Listed here are volume per atom and density for 9 crystals that contain silver. They were obtained from calculations with MACE 0.3.16 at the MACE-MPA-0 level. Mean atomic masses in the table are derived from the formulae, not from the calculations.

| crystal | volume per atom (Å³) | density (g/cm³) | mean atomic mass (u) |
|---|---|---|---|
| InNi4Ag (P-6m2) | 13.8 | 9.20 | 76.2 |
| Ag3PO4 (C2/c) | 14.6 | 5.95 | 52.3 |
| Hf2Ag2O5 (P4/mmm) | 15.0 | 8.04 | 72.5 |
| AgPt5 (P4/mmm) | 16.0 | 18.75 | 180.5 |
| Al5Ag (C2/m) | 16.6 | 4.05 | 40.5 |
| Ag5PS4Cl2 (Amm2) | 22.6 | 4.71 | 64.1 |
| KYAg8 (C2/m) | 23.2 | 7.09 | 99.1 |
| La3AgSnS7 (P6_3) | 24.1 | 4.98 | 72.3 |
| TlAgTe (P4/nmm) | 30.1 | 8.09 | 146.6 |

Crystals with a higher mean atomic mass tend to have a higher density as well, though not in every case. A counterexample is Ag5PS4Cl2 against Ag3PO4: its mean atomic mass is higher (64.1 u against 52.3 u), but its density of 4.71 g/cm³ is lower than the 5.95 g/cm³ of Ag3PO4. Ag5PS4Cl2 is the less dense of the two although its atoms are heavier than those of Ag3PO4. The reason is its larger volume per atom, 22.6 Å³ against 14.6 Å³. Since density is mean atomic mass divided by volume per atom, this accounts for the difference. AgPt5 has the highest density in this set (18.75 g/cm³). The lowest value is that of Al5Ag (4.05 g/cm³).